Results for crystals of space group F-43m that contain oxygen: band gap and lattice parameter a

The following table gives 7 crystals of space group F-43m that contain oxygen together with their band gap and lattice parameter a, as obtained from PBE calculations run in VASP. The mean atomic mass, by contrast, is not a result of the calculations. It can be found from the formula. The band gaps here come from PBE, which usually gives values smaller than measured ones. Calculations of this kind do not tell us whether all of these crystals can actually be made, and some of them exist only on paper.

| crystal | band gap (eV) | a (Å) | mean atomic mass (u) |
|---|---|---|---|
| TaFeGePbO6 | 0.173 | 7.88 | 61.3 |
| SrFeRuPbO6 | 0.000 | 7.94 | 54.8 |
| LaZrAlPbO6 | 3.099 | 7.98 | 56.0 |
| MnFe4CoO8 | 0.000 | 8.20 | 33.2 |
| CsLiCrO4 | 2.801 | 8.23 | 36.5 |
| CsLiMoO4 | 4.373 | 8.52 | 42.8 |
| CsLiWO4 | 4.456 | 8.56 | 55.4 |

The lattice parameter a is largest for CsLiWO4 (8.56 Å) and smallest for TaFeGePbO6 (7.88 Å). As a rule, though not without exceptions, the crystals whose band gap is larger also have a larger lattice parameter a. TaFeGePbO6 and MnFe4CoO8 are an example that does not fit. Although the band gap of TaFeGePbO6 is larger (0.173 eV, versus 0.000 eV for MnFe4CoO8), its lattice parameter a is smaller (7.88 Å, versus 8.20 Å). The series CsLiCrO4 8.23 Å, CsLiMoO4 8.52 Å, CsLiWO4 8.56 Å shows a group trend: as the element that changes moves down its group, the lattice parameter a grows step by step.